**Computed Young's modulus, bulk modulus and mean nearest-neighbour distance of crystals of two elements**

For 9 crystals of two elements, Young's modulus, bulk modulus and mean nearest-neighbour distance were calculated with PBEsol in VASP 6.6.1. The table sums up what came out.

| crystal | Young's modulus (GPa) | bulk modulus (GPa) | mean nearest-neighbour distance (Å) |
|---|---|---|---|
| SiS2 (P3_221) | 43.80 | 34.85 | 2.143 |
| BP (rock salt) | 132.36 | 169.62 | 2.146 |
| CdO (NiAs type) | 84.51 | 139.18 | 2.369 |
| Si3Sn (Fmm2) | 91.62 | 69.26 | 2.415 |
| TaMo (Cmmm) | 231.58 | 246.03 | 2.737 |
| Ta3Al5 (Pmmm) | 198.37 | 150.15 | 2.751 |
| PbBr2 (Pnma) | 20.00 | 22.74 | 2.976 |
| Cd3Pb (Cu3Au type) | 27.58 | 52.81 | 3.226 |
| Na3Li (Fm-3m) | 8.08 | 8.73 | 3.472 |

TaMo comes out on top for Young's modulus with 231.58 GPa, while Na3Li sits at the bottom with 8.08 GPa. In most cases a higher Young's modulus goes along with a higher bulk modulus. SiS2 and Cd3Pb are a case where it does not hold. SiS2 has 43.80 GPa for Young's modulus and Cd3Pb has 27.58 GPa, yet the bulk modulus of SiS2 is lower, at 34.85 GPa against 52.81 GPa.